Poisson's ratio, Young's modulus and density of crystals of space group R-3m

Poisson's ratio, Young's modulus and density were calculated for 6 crystals of space group R-3m with rVV10 in VASP and are collected below.

```
crystal,Poisson's ratio,Young's modulus (GPa),density (g/cm³)
As2Te3,0.248,58.32,5.939
PbSb2Te2S2,0.265,54.67,6.062
MgGa2Se4,0.297,44.18,4.508
MnCl2,0.303,30.80,3.082
CoCl2,0.339,29.06,3.474
MgSc2Se4,0.382,23.89,3.635
```

Of all entries, PbSb2Te2S2 has the highest density and MnCl2 the lowest (6.062 g/cm³ and 3.082 g/cm³). Crystals with a higher density mostly have a lower Poisson's ratio. Counterexample: density of MgSc2Se4 is higher than that of MnCl2 (3.635 g/cm³, 3.082 g/cm³), yet the Poisson's ratio of MgSc2Se4 is higher (0.382, 0.303).